The table below gives the electron affinity, ionisation energy and minimum direct gap of 11 single layers. All values were calculated with HSE06 in the unnamed code. Before these calculations, all structures were relaxed with PBEsol.

```
crystal     electron affinity (eV)  ionisation energy (eV)  minimum direct gap (eV)
P2Te2Se                      3.724                     4.7                     1.06
Li3AlGa2S6                   3.833                     7.7                     3.91
InClO                        4.466                     8.7                     4.52
HfSe2                        4.809                     6.0                     2.24
SnSe2                        5.045                     6.5                     1.83
SnS2                         4.915                     7.4                     2.75
Li3ScGa2S6                   4.071                     7.6                     3.74
SnO2                         5.184                     9.6                     4.97
Bi2Te2Se                     4.400                     5.8                     1.72
SbBrO                        4.535                     7.0                     2.64
Li3Ga2InS6                   4.094                     7.7                     3.57
```

We see no clear connection between the electron affinity and the ionisation energy of these crystals. The mean electron affinity is 5.048 eV for the 3 crystals that contain tin and 4.242 eV for all others. The electron affinity ranges from 3.724 eV for P2Te2Se to 5.184 eV for SnO2.